# Calculated Poisson's ratio and Fermi velocity for crystals that contain silicon

For 10 crystals that contain silicon we calculated the Poisson's ratio and Fermi velocity with PBEsol, using VASP, and the results are collected in the following table.

| crystal | structure | Poisson's ratio | mean Fermi velocity (×10⁵ m/s) |
|---|---|---|---|
| SiGe | rock salt | 0.36 | 13.9 |
| ZrSiCN | P4/mmm | 0.21 | 10.7 |
| Pt2SiGe | P4mm | 0.33 | 7.8 |
| BaSi2 | P-3m1 | 0.23 | 5.9 |
| TaNbSi2 | P4/mmm | 0.33 | 5.5 |
| ZrSi | rock salt | 0.32 | 4.5 |
| HfCo2Si | P4/mmm | 0.32 | 2.9 |
| NbFeCoSi | F-43m | 0.35 | 2.6 |
| FeSi2 | P4/mmm | 0.23 | 2.4 |
| Mn3Si | Cu3Au type | 0.35 | 2.0 |

In this table the Poisson's ratio and the Fermi velocity are not related in any clear way. SiGe has the highest Poisson's ratio here, 0.36, while ZrSiCN has the lowest Poisson's ratio, 0.21.